# A table of Grüneisen parameter and band gap for crystals of space group I4_1/a

We begin with a table of 15 crystals of space group I4_1/a and their Grüneisen parameter and band gap. The values come from calculations with PBEsol, carried out in VASP.

```
crystal  Grüneisen parameter at 300 K  band gap (eV)
BiPO4                            1.80           3.67
RbTcO4                           1.52           3.57
BiAsO4                           1.49           2.79
CaSeO4                           1.44           3.39
InAsO4                           1.32           1.36
SnSiO4                           1.32           2.07
CaMoO4                           1.25           3.35
GeSnO4                           1.25           1.20
BaMoO4                           1.19           4.02
LaAsO4                           1.19           3.96
SrWS4                            1.14           1.09
HfSiO4                           1.12           4.90
ZrSiO4                           1.11           4.29
CaWO4                            1.07           3.99
CaMoS4                           1.04           0.43
```

The Grüneisen parameter ranges from 1.04 for CaMoS4 to 1.80 for BiPO4. For these crystals the band gap does not follow the Grüneisen parameter in any clear way. SrWS4 and HfSiO4 have nearly the same Grüneisen parameter (1.14 and 1.12), but clearly different band gaps: 1.09 eV and 4.90 eV. Band gaps calculated with PBEsol are usually smaller than measured ones.